We calculated the band gaps of 8 crystals of space group P3m1 with MVS, using VASP 6.6.1, and list them in the table. All structures had been relaxed with r2SCAN before the properties were calculated with a different method. Unlike the other columns, the mean atomic mass is not calculated but taken from the chemical formula.

| crystal | mean atomic mass (u) | band gap (eV) |
|---|---|---|
| Hg4Te2SeS | 146 | 0.23 |
| Cd4Te2SeS | 102 | 1.38 |
| Cd3Se2S | 88 | 1.83 |
| Ta2VWN4 | 82 | 0.00 |
| Zn4Te2SeS | 78 | 1.69 |
| GaAlAs2 | 62 | 2.05 |
| AlAgS2 | 50 | 2.74 |
| Al2GaAsP2 | 43 | 2.02 |

On the whole, the band gap is smaller where the mean atomic mass is higher, although the rule is not strict. Cd4Te2SeS and Ta2VWN4 provide a counterexample. The mean atomic mass of Cd4Te2SeS is higher (102 u against 82 u), but the band gap of Cd4Te2SeS is larger (1.38 eV against 0.00 eV).